**Calculated work function and density of states near the Fermi level of films with (001) faces**

Using CP2K at the rev-vdW-DF2 level, we obtain the work function and density of states near the Fermi level of 14 films with (001) faces, listed in the table. We take the crystal structures as relaxed with PBEsol and do not relax them again.

| crystal | crystal structure | film | work function (eV) | DOS within 0.2 eV of the Fermi level (states/eV per atom) |
|---|---|---|---|---|
| Ti2N(001) | I4_1/amd | 11.0 Å | 3.71 | 0.60 |
| W2MoSi6(001) | Fmmm | 20.4 Å | 4.58 | 0.30 |
| Hf2TiN3(001) | Immm | 9.4 Å | 3.68 | 0.50 |
| YP(001) | rock salt | 16.8 Å | 4.48 | 0.09 |
| HfTa2C3(001) | Cmcm | 6.7 Å | 3.60 | 0.24 |
| VC(001) | – | 8 Å, V at the surface | 4.57 | 0.60 |
| Ag(001) | fcc | 10.1 Å | 4.49 | 0.24 |
| AlCo(001) | P2_13 | 9.1 Å | 4.69 | 1.14 |
| PtSi(001) | Pnma | 5.9 Å | 4.90 | 0.53 |
| Ti4ZnAs4Se(001) | I4/mmm | 5.1 Å | 4.27 | 1.05 |
| WSi2(001) | I4/mmm | 7.8 Å | 4.65 | 0.57 |
| TiSi(001) | Pnma | 7.4 Å | 4.23 | 1.03 |
| PdSb2(001) | Pa-3 | 9.7 Å | 4.44 | 0.43 |
| Ti2Si3Ge(001) | P2/c | 4.3 Å | 4.16 | 0.76 |

AlCo(001) has the highest density of states near the Fermi level in the table (1.14 states/eV per atom), and YP(001) has the lowest density of states near the Fermi level (0.09 states/eV per atom). For these crystals, knowing the density of states near the Fermi level tells us little about the work function. For the 5 crystals that contain titanium, the mean density of states near the Fermi level is 0.79 states/eV per atom, compared with 0.46 states/eV per atom for the rest.